# Comparison of degree of spin polarisation near the Fermi level and maximum atomic spin moment across crystals that contain palladium

Each row gives the calculated degree of spin polarisation near the Fermi level and maximum atomic spin moment for one of 8 crystals that contain palladium. The calculations used LDA, run in GPAW. The geometries come from an earlier relaxation with PBEsol.

| crystal | structure | degree of spin polarisation (%) | max. spin moment of an atom (μB) |
|---|---|---|---|
| FePd6Sb | P4/mmm | 46 | 3.22 |
| MnPd5 | Cmmm | 21 | 3.61 |
| Co3Pd | P-6m2 | 64 | 1.71 |
| Fe3Co4Pd | Pm | 56 | 2.58 |
| FeCoPd | I4mm | 58 | 2.66 |
| Co2PdPt | Pmmm | 68 | 1.79 |
| FeCo2Pd | Pmmm | 57 | 2.48 |
| Fe2PdPt | Pmmm | 42 | 2.76 |

- Where the degree of spin polarisation near the Fermi level is higher, the maximum atomic spin moment is mostly smaller.
- The trend does not hold for FePd6Sb against Fe2PdPt. Although FePd6Sb has a higher degree of spin polarisation near the Fermi level, 46 % compared with 42 %, its maximum atomic spin moment of 3.22 μB is larger than the 2.76 μB of Fe2PdPt.
- Crystals that contain cobalt, 5 in number, show a mean degree of spin polarisation near the Fermi level of 61 %, while the others show 36 %.
- The highest degree of spin polarisation near the Fermi level in the table belongs to Co2PdPt (68 %), the lowest to MnPd5 (21 %).